### Point defects in crystals that contain oxygen and their gap between filled and empty levels and maximum atomic spin moment

The table below lists 14 point defects in crystals that contain oxygen with their gap between filled and empty levels and maximum atomic spin moment. All values were calculated with RPBE in SIESTA 5.4.2. All structures used here were first relaxed with r2SCAN.

| crystal | crystal structure | defect | gap between filled and empty levels (eV) | max. spin moment of an atom (μB) |
|---|---|---|---|---|
| NaNO3 | R-3c | N interstitial, cell of 31 atoms | 0.9 | 0.331 |
| RbNa2BO3 | Pmmn | Ge-doped, cell of 28 atoms | 0.8 | 0.380 |
| Mg3Al2O6 | R3m | Mg vacancy (site 2 of 3), cell of 43 atoms | 0.3 | 0.574 |
| SrBiClO2 | Cmcm | 25% Se | 0.3 | 0.459 |
| Zr2HfTiO8 | I-4 | Ti vacancy, cell of 47 atoms | 0.3 | 0.760 |
| SrLaAlO4 | I4mm | Pb-doped, cell of 35 atoms | 0.2 | 0.261 |
| Ge2SnO6 | C2/c | Bi-doped, cell of 36 atoms | 0.1 | 0.205 |
| KAgO2 | Cmcm | 25% Sr | 0.0 | 0.165 |
| AlInCdO4 | Imma | N-doped, cell of 28 atoms | 0.0 | 0.608 |
| ScGaCu2O4 | P-3m1 | Zn-doped, cell of 32 atoms | 0.0 | 0.102 |
| BiFeO3 | R3c | Co-doped, cell of 30 atoms | 0.0 | 3.796 |
| La2Ti2O7 | Fd-3m | Li interstitial, cell of 45 atoms | 0.0 | 0.399 |
| SiGeSn2O8 | P2 | Sn vacancy (site 1 of 2), cell of 47 atoms | 0.0 | 0.655 |
| Mg2TiSiO6 | R3 | Mg vacancy (site 2 of 2), cell of 39 atoms | 0.0 | 0.229 |

Among these crystals, Co-doped BiFeO3 has the largest maximum atomic spin moment (3.796 μB) and Zn-doped ScGaCu2O4 the smallest (0.102 μB). Knowing the gap between filled and empty levels of one of these crystals tells you little about its maximum atomic spin moment.